Here we compare 8 crystals that contain mercury. For each, the table gives the Poisson's ratio, volume per atom and band gap. These were calculated with r2SCAN, using GPAW.

| crystal | Poisson's ratio | volume per atom (Å³) | band gap (eV) |
|---|---|---|---|
| Hg4SeS3 (P-43m) | 0.39 | 27.1 | 0.000 |
| HgS (zinc blende) | 0.39 | 26.3 | 0.000 |
| HgS (wurtzite) | 0.39 | 26.4 | 0.000 |
| GaAgHg2Se2S2 (Fmm2) | 0.38 | 25.6 | 0.350 |
| HgSe (zinc blende) | 0.38 | 29.8 | 0.000 |
| HgTe (zinc blende) | 0.35 | 35.5 | 0.000 |
| HgS (P3_221) | 0.23 | 24.9 | 1.757 |
| HgTe (P3_221) | 0.21 | 32.2 | 0.922 |

A higher Poisson's ratio usually means a smaller band gap in this table. The link is a tendency, not an exact one. Compare GaAgHg2Se2S2 with HgTe (zinc blende). The Poisson's ratio of GaAgHg2Se2S2 is higher, 0.38 against 0.35. But the band gap of GaAgHg2Se2S2 is larger, 0.350 eV against 0.000 eV.